## Computed effective electron mass and minimum optical phonon frequency of crystals of space group C2/m

This table covers 15 crystals of space group C2/m. The effective electron mass and minimum optical phonon frequency shown for each were calculated with PBEsol, with VASP as the code.

| crystal | electron mass (mₑ) | min. optical phonon at Γ (cm⁻¹) |
|---|---|---|
| Al4GeO8 | 0.407 | 168.82 |
| SiGe3O8 | 0.287 | 167.80 |
| SiGe2SnO8 | 0.258 | 155.32 |
| Mg3ZnO4 | 0.310 | 152.48 |
| Mg2ZnO3 | 0.298 | 134.89 |
| TiGe3O8 | 1.213 | 117.61 |
| Al2Ga2GeO8 | 0.335 | 108.60 |
| Si2GePbO8 | 0.257 | 103.37 |
| TaAlO4 | 1.196 | 93.67 |
| Ge3PbO8 | 0.157 | 93.04 |
| Ba2TaBiO6 | 0.473 | 63.05 |
| Ag5BrCl4 | 0.235 | 32.45 |
| Y2InCu3O6 | 0.739 | 26.82 |
| CsNa3S2 | 0.302 | 21.56 |
| AlGaS3 | 0.597 | -56.01 |

Looking at the effective electron mass, TiGe3O8 comes out on top with 1.213 mₑ, and Ge3PbO8 comes last with 0.157 mₑ. For this set of crystals, knowing the effective electron mass tells us little about the minimum optical phonon frequency. The effective electron mass barely differs between Mg2ZnO3 (0.298 mₑ) and CsNa3S2 (0.302 mₑ), yet the minimum optical phonon frequency is 134.89 cm⁻¹ for the first and 21.56 cm⁻¹ for the second. The phonon frequencies are listed with imaginary values shown as negative numbers. Any such value tells us the structure isn't stable in this form.